For 12 crystals that contain selenium, the band gaps were calculated with WC in FLEUR. The values are given below. Prior to these calculations, all structures had been relaxed with PBE. Unlike the other columns, the mean atomic mass is fixed by the formula.

| crystal | band gap (eV) | mean atomic mass (u) |
|---|---|---|
| Zn3Se2S (Imm2) | 1.192 | 64.36 |
| AlInCu2Se4 (P-3m1) | 0.399 | 73.10 |
| LaCuSeO (P4/nmm) | 1.393 | 74.36 |
| FeTeSe (Pmn2_1) | 0.161 | 87.47 |
| SnSe2 (Fd-3m) | 0.288 | 92.22 |
| Sn6Se5S (C2/m) | 0.000 | 94.93 |
| CdSe (zinc blende) | 0.342 | 95.69 |
| ZnCdTeSe (R3m) | 0.000 | 96.09 |
| MnHgSe2 (R3m) | 0.000 | 103.37 |
| GePbSe2 (P4/mmm) | 0.000 | 109.44 |
| Cd4Te3Se (P3m1) | 0.196 | 113.93 |
| ZnHgTeSe (R3m) | 0.000 | 118.14 |

The band gap and the mean atomic mass tend to move in opposite directions. Cd4Te3Se and Sn6Se5S run against this. Cd4Te3Se has the larger band gap (0.196 eV against 0.000 eV), but its mean atomic mass, 113.93 u, is higher than the 94.93 u of Sn6Se5S.